# Computed values: volume per atom, density of states near the Fermi level and maximum atomic spin moment of crystals of space group P-6m2

Below are 6 crystals of space group P-6m2. For each, the volume per atom, density of states near the Fermi level and maximum atomic spin moment were calculated. The calculations used PBE+D3(BJ) in VASP 6.6.1.

```
crystal   volume per atom (Å³)  DOS within 0.2 eV of the Fermi level (states/eV per atom)  max. spin moment of an atom (μB)
VSbAs2I2                  26.8                                                      0.615                               1.0
ZrReS4                    19.4                                                      0.588                               0.0
ScVTe4                    26.1                                                      0.547                               1.0
NbVO4                     11.4                                                      0.495                               0.6
VSbO4                     12.0                                                      0.487                               0.5
VSnTe2S2                  22.6                                                      0.308                               0.9
```

Where the maximum atomic spin moment is larger, the volume per atom is mostly larger too. Check NbVO4 and ZrReS4 for yourself. NbVO4 has the larger maximum atomic spin moment (0.6 μB, against 0.0 μB for ZrReS4), yet its volume per atom (11.4 Å³) is smaller than that of ZrReS4 (19.4 Å³). In volume per atom, VSbAs2I2 leads the table with 26.8 Å³. NbVO4 comes last with 11.4 Å³.